**Calculated densities of states near the Fermi level for crystals that contain silicon**

The table lists the densities of states near the Fermi level of 16 crystals that contain silicon, calculated with LDA in Quantum ESPRESSO. A prior r2SCAN relaxation fixes the structures used here. The formula alone sets the mean atomic mass, so this column is not a calculated result.

| crystal | structure | DOS within 0.2 eV of the Fermi level (states/eV per atom) | mean atomic mass (u) |
|---|---|---|---|
| Pt2W3Si4 | C2/m | 0.508 | 117.1 |
| YIr2Si2 | P4/nmm | 0.509 | 105.9 |
| PdPtSiGe | Pm | 0.294 | 100.6 |
| PdPtSi2 | Pmn2_1 | 0.257 | 89.4 |
| W2MoSi3Ge3 | I4mm | 0.182 | 85.1 |
| NbW2Si3Ge3 | I4mm | 0.257 | 84.7 |
| Ir2RuSi6 | P-3m1 | 0.472 | 72.7 |
| Hf2VNiSi4 | Pm | 0.541 | 72.4 |
| HfTi3Si4 | Pm | 0.309 | 54.3 |
| TiCoSiGe | Pmn2_1 | 0.554 | 51.9 |
| TiNiSiGe | Pmn2_1 | 0.322 | 51.8 |
| VSiGe | Fdd2 | 0.596 | 50.6 |
| VNi2Si | Pmc2_1 | 0.743 | 49.1 |
| TiNbSi4 | Amm2 | 0.445 | 42.2 |
| Sc2AlSi2 | P4/mbm | 0.330 | 34.6 |
| Si5C3 | P3m1 | 0.185 | 22.1 |

VNi2Si tops the table in density of states near the Fermi level with 0.743 states/eV per atom. W2MoSi3Ge3 sits at the bottom with 0.182 states/eV per atom. We see no clear trend linking the density of states near the Fermi level to the mean atomic mass in these data. W2MoSi3Ge3 and Si5C3 share almost the same density of states near the Fermi level (0.182 states/eV per atom, 0.185 states/eV per atom) and still differ clearly in mean atomic mass (85.1 u, 22.1 u). Crystals that contain vanadium, 3 in all, average 0.627 states/eV per atom in density of states near the Fermi level, against 0.356 states/eV per atom for the remainder.